For 10 films with (10-10) faces that contain platinum we list here the mean nearest-neighbour distance and surface energy, which were obtained from calculations with PET-OMat-S, carried out in UPET.

```
crystal             crystal structure    film  mean nearest-neighbour distance (Å)  surface energy (J/m²)
Ba2SrPt3Sb3(10-10)                R32   6.8 Å                               2.8323                  0.590
PtTe(10-10)                 NiAs type  18.3 Å                               2.8048                  0.326
PdPt2Sn6(10-10)                 P-3m1  11.8 Å                               2.7656                  0.599
PtSn(10-10)                 NiAs type  14.3 Å                               2.7423                  0.772
AuPt(10-10)                      R-3m   4.9 Å                               2.6788                  1.192
PtTe2(10-10)                CdI2 type   7.0 Å                               2.6700                  0.402
Al3Pt2(10-10)                   P-3m1  11.0 Å                               2.4995                  1.781
NiPt(10-10)                      R-3m   3.9 Å                               2.4922                  1.940
CoPt(10-10)                      R-3m   4.7 Å                               2.4531                  1.971
PdPtSi(10-10)                   P-62m  11.2 Å                               2.4301                  1.498
```

The largest mean nearest-neighbour distance in the table belongs to Ba2SrPt3Sb3(10-10) and the smallest to PdPtSi(10-10), the two values being 2.8323 Å and 2.4301 Å. The mean nearest-neighbour distance and the surface energy tend to run in opposite directions: where the mean nearest-neighbour distance is larger, the surface energy is mostly lower.

A departure from this tendency is seen for PdPt2Sn6(10-10) and PtTe2(10-10). Of the two, PdPt2Sn6(10-10) has the larger mean nearest-neighbour distance, 2.7656 Å compared with 2.6700 Å, whereas its surface energy, 0.599 J/m², is higher than the 0.402 J/m² of PtTe2(10-10). Although the mean nearest-neighbour distance of AuPt(10-10) (2.6788 Å) is close to that of PtTe2(10-10) (2.6700 Å), the two are clearly apart in surface energy, with 1.192 J/m² against 0.402 J/m².